## Results on maximum zone-centre phonon frequency without LO shift and formation energy for crystals that contain mercury

Below are the maximum zone-centre phonon frequency without LO shift and formation energy of 14 crystals that contain mercury. All values come from PBEsol calculations run in Quantum ESPRESSO.

| crystal | structure | max. phonon at Γ, no LO shift (cm⁻¹) | formation energy (eV/atom) |
|---|---|---|---|
| CuHg3 | Cu3Au type | 114 | 0.1943 |
| HgS | wurtzite | 283 | −0.1779 |
| HgCdTe2 | P-4m2 | 148 | −0.2421 |
| Zr3Hg | Pm-3n | 254 | −0.2746 |
| Cd4HgTe3Se2 | R3m | 182 | −0.3696 |
| ZnCd2HgSe4 | P-4m2 | 203 | −0.4774 |
| BeHgS2 | R3m | 591 | −0.5042 |
| ZnCdHgS3 | P3m1 | 323 | −0.5126 |
| Be2HgS3 | P3m1 | 630 | −0.6742 |
| Cs2HgTe2 | Pbam | 206 | −0.7472 |
| MgHgO2 | Pmmn | 590 | −1.4342 |
| NaHgF2 | R-3m | 400 | −1.7434 |
| Cd2HgF6 | Immm | 371 | −1.9095 |
| Mg3HgF8 | C2/m | 494 | −2.9718 |

Where the maximum zone-centre phonon frequency without LO shift is higher, the formation energy is usually lower. The trend does not hold for BeHgS2 and Cd2HgF6. Although BeHgS2 has the higher maximum zone-centre phonon frequency without LO shift (591 cm⁻¹ against 371 cm⁻¹), its formation energy is higher: −0.5042 eV/atom against −1.9095 eV/atom. One more exception appears for HgS and Cd4HgTe3Se2. Even though HgS has the higher maximum zone-centre phonon frequency without LO shift, 283 cm⁻¹ versus 182 cm⁻¹ for Cd4HgTe3Se2, the formation energy of HgS is higher, with −0.1779 eV/atom versus −0.3696 eV/atom.